Computed band gap and ionisation energy for a set of films that contain aluminium

We calculate the band gap and ionisation energy of 9 films that contain aluminium with PBE+D3(BJ), using Quantum ESPRESSO, and collect the results in the table below. You start from structures that were already relaxed with PBEsol.

```
crystal           crystal structure    film  band gap (eV)  ionisation energy (eV)
LaAlO3(11-20)                  R-3c  10.7 Å            3.8                   6.231
Al2O3(010)                     Pbcn   4.8 Å            2.4                   6.196
AlCuTe2(110)                  I-42d   4.2 Å            1.7                   5.402
AlInP2(11-20)                   R3m   8.0 Å            1.5                   5.543
Al3AsP2(100)                   Imm2   7.8 Å            1.3                   5.627
InAlN2(11-20)                  P3m1   6.6 Å            1.2                   5.420
Al2GaAs2P(11-20)               P3m1   7.9 Å            1.1                   5.323
Al4C3(11-20)                   R-3m   8.3 Å            1.0                   4.766
AlGaSbAs(11-20)                 R3m   8.3 Å            0.8                   4.876
```

Sort the table by ionisation energy, and the band gap mostly increases along with it. Al3AsP2(100) and AlCuTe2(110) go against the tendency. The ionisation energy of Al3AsP2(100) is higher (5.627 eV, compared with 5.402 eV), and still its band gap is smaller: 1.3 eV compared with 1.7 eV.